The table lists 7 point defects in crystals that contain tellurium with their substitution energy and distance to the site's neighbours. Every value comes from my MACE-MPA-0 calculations in MACE.

```
crystal    crystal structure                             defect  substitution energy (eV)  mean distance to neighbours (Å)
HgTe             zinc blende         Cu-doped, cell of 32 atoms                     0.118                           2.6331
CrSiTe3                    –  Fe-doped, sheet, cell of 30 atoms                     0.814                           2.7482
RuTe2                   Pa-3          I-doped, cell of 24 atoms                     1.214                           2.7879
BiSbTe3                    –  Ti-doped, sheet, cell of 20 atoms                    -1.099                           2.8644
HfTe2                      –  Sb-doped, sheet, cell of 36 atoms                     1.587                           2.8752
Li3TlTe3               Pm-3m         Mg-doped, cell of 56 atoms                    -1.158                           2.9280
Mg2Zn3Te5                R3m         Bi-doped, cell of 30 atoms                     1.543                           3.1209
```

I can't find any clear relation between substitution energy and distance to the site's neighbours in this table. Sb-doped HfTe2 comes out on top in substitution energy at 1.587 eV, while Mg-doped Li3TlTe3 sits at the bottom with -1.158 eV. All defects here are neutral. I computed their energies with atoms exchanged with the pure elements.